For 9 crystals of four elements, the densities of states near the Fermi level given here were calculated with PBE, using GPAW. The mean atomic mass is included for reference. It is derived from the composition, not calculated.

```
crystal              DOS within 0.2 eV of the Fermi level (states/eV per atom)  mean atomic mass (u)
Cs2BaHfS4 (P-3m1)                                                         0.83                  88.7
Hf3TaNbMn (R3m)                                                           0.83                 144.0
Ba3Hf3Al2C2 (P-4m2)                                                       0.53                 102.5
Co2AuPdGe4 (Pm)                                                           0.44                  89.0
YCoIrSi2 (I-4m2)                                                          0.44                  79.2
TaV4CN4 (P3m1)                                                            0.43                  45.3
Sr2OsS2O2 (Imm2)                                                          0.37                  65.9
CdHgSbCl (P3m1)                                                           0.23                 117.6
Pt6SiGeSn (P-6)                                                           0.19                 154.4
```

Averaged over the 3 crystals that contain hafnium, the density of states near the Fermi level is 0.73 states/eV per atom. For the others it is 0.35 states/eV per atom. Within this table, the density of states near the Fermi level and the mean atomic mass show no clear relation to each other.